**Minimum direct gap, ionisation energy and electron affinity for a set of films with (11-20) faces**

For 12 films with (11-20) faces, we calculated the minimum direct gap, ionisation energy and electron affinity with PBE+D3(BJ) as implemented in VASP. The geometries come from an earlier relaxation with PBEsol.

| crystal | crystal structure | film | minimum direct gap (eV) | ionisation energy (eV) | electron affinity (eV) |
|---|---|---|---|---|---|
| MgSnN2(11-20) | R3m | 5.1 Å | 0.26 | 4.888 | 4.74 |
| BeGeAs2(11-20) | R3m | 7.6 Å | 0.67 | 4.941 | 4.70 |
| ZnSnSbAs(11-20) | R3m | 10.6 Å | 0.41 | 4.799 | 4.43 |
| GaBSbAs(11-20) | R3m | 7.7 Å | 0.92 | 4.832 | 4.27 |
| GaInSbAs(11-20) | R3m | 8.6 Å | 0.88 | 4.703 | 3.83 |
| Mg2BrCl3(11-20) | P-6m2 | 6.5 Å | 3.08 | 6.658 | 3.57 |
| Zn3SeS2(11-20) | P3m1 | 7.7 Å | 2.33 | 5.889 | 3.56 |
| Li2SnN2(11-20) | P-3m1 | 6.5 Å | 0.94 | 4.349 | 3.50 |
| Al4PN3(11-20) | P3m1 | 8.2 Å | 1.00 | 4.467 | 3.46 |
| Al4C3(11-20) | R-3m | 6.7 Å | 1.67 | 4.739 | 3.31 |
| BaSrPI(11-20) | R3m | 4.6 Å | 1.36 | 3.247 | 1.88 |
| La2SO2(11-20) | P-3m1 | 8.0 Å | 2.72 | 4.189 | 1.63 |

A larger electron affinity generally goes with a smaller minimum direct gap, although not in every case. A departure from this pattern appears for Mg2BrCl3(11-20) and BaSrPI(11-20). The electron affinity is larger for Mg2BrCl3(11-20) (3.57 eV) than for BaSrPI(11-20) (1.88 eV), yet the minimum direct gap is larger for Mg2BrCl3(11-20) (3.08 eV) than for BaSrPI(11-20) (1.36 eV).

The largest minimum direct gap in the table belongs to Mg2BrCl3(11-20), at 3.08 eV, and the smallest minimum direct gap to MgSnN2(11-20), at 0.26 eV. Despite a similar electron affinity, 3.56 eV for Zn3SeS2(11-20) and 3.50 eV for Li2SnN2(11-20), the two crystals differ clearly in minimum direct gap: 2.33 eV against 0.94 eV. The mean minimum direct gap is 0.54 eV among the 3 crystals that contain tin and 1.63 eV among the others.